## Electron affinity, ionisation energy and band gap of sheets that contain chlorine, as calculated

For 6 sheets that contain chlorine we calculated the electron affinity, ionisation energy and band gap with HSEsol in VASP, and the table collects the results. One thing to keep in mind is that the structures were relaxed with PBE+D3(BJ) before these calculations were done.

```
crystal	form	electron affinity (eV)	ionisation energy (eV)	band gap (eV)
MgCl2	parallel, Cl over Mg	2.01	9.20	7.188
ZrNCl	3 layers	4.51	7.28	2.771
NaBiCl4	single layer	4.62	8.31	3.695
CdHgCl4	single layer	4.67	8.63	3.955
ZrTiN2Cl2	single layer	5.29	7.41	2.124
TiCdCl6	single layer	5.44	8.76	3.325
```

- Of all the crystals here, MgCl2 has the highest ionisation energy, at 9.20 eV, and ZrNCl has the lowest, at 7.28 eV.
- Roughly speaking, the crystals that have the larger band gap are also the ones with the higher ionisation energy, though there are exceptions.
- One pair that breaks the pattern is ZrNCl and ZrTiN2Cl2. The band gap of ZrNCl is 2.771 eV and that of ZrTiN2Cl2 is 2.124 eV, yet the ionisation energy of ZrNCl, 7.28 eV, is lower than the 7.41 eV of ZrTiN2Cl2.